Calculations with MACE-MPA-0 in MACE 0.3.16 give the elastic constant C12, volume per atom and minimum optical phonon frequency of the 8 crystals of space group F-43m that contain oxygen shown in the table.

| crystal | C12 (GPa) | volume per atom (Å³) | min. optical phonon at Γ (cm⁻¹) |
|---|---|---|---|
| MgCr4O8 | 86.0 | 11.24 | 117 |
| LiAlIr4O8 | 116.2 | 11.10 | 101 |
| LiGaIr4O8 | 99.6 | 11.30 | 84 |
| Li5BiO | 11.3 | 17.73 | 72 |
| MgZn4O8 | 64.5 | 12.28 | 65 |
| HgSO4 | 40.5 | 26.34 | −119 |
| SiCO4 | 156.9 | 13.47 | −202 |
| GeCO4 | 150.9 | 15.28 | −259 |

Crystals with a higher minimum optical phonon frequency generally have a smaller volume per atom. Although the minimum optical phonon frequency of Li5BiO is higher than that of SiCO4 (72 cm⁻¹ against −202 cm⁻¹), its volume per atom is larger (17.73 Å³ against 13.47 Å³). The largest volume per atom, 26.34 Å³, belongs to HgSO4, the smallest, 11.10 Å³, to LiAlIr4O8.

In the table, negative phonon frequencies denote imaginary frequencies, which indicate that the structure is not stable in this form.